### Calculated formation energy and volume per atom for crystals of space group Pmma

The table lists the formation energy and volume per atom of 9 crystals of space group Pmma, calculated with rVV10 in the unnamed plane-wave code.

| crystal | formation energy (eV/atom) | volume per atom (Å³) |
|---|---|---|
| ThCaBr6 | -2.137 | 29.547 |
| CaHfBr6 | -1.793 | 27.627 |
| ZrPbCl6 | -1.471 | 27.837 |
| ZnSnO2 | -1.256 | 18.254 |
| ZnGeO2 | -1.137 | 15.670 |
| SnPbCl6 | -0.947 | 29.030 |
| ZnCuO2 | -0.818 | 13.326 |
| InBN2 | 0.035 | 13.174 |
| BSbN2 | 0.283 | 13.502 |

As a tendency, the volume per atom was smaller for crystals with a higher formation energy. SnPbCl6 and CaHfBr6 did not follow this tendency. SnPbCl6 had the higher formation energy of the two (-0.947 eV/atom against -1.793 eV/atom), but its volume per atom of 29.030 Å³ was larger than the 27.627 Å³ of CaHfBr6.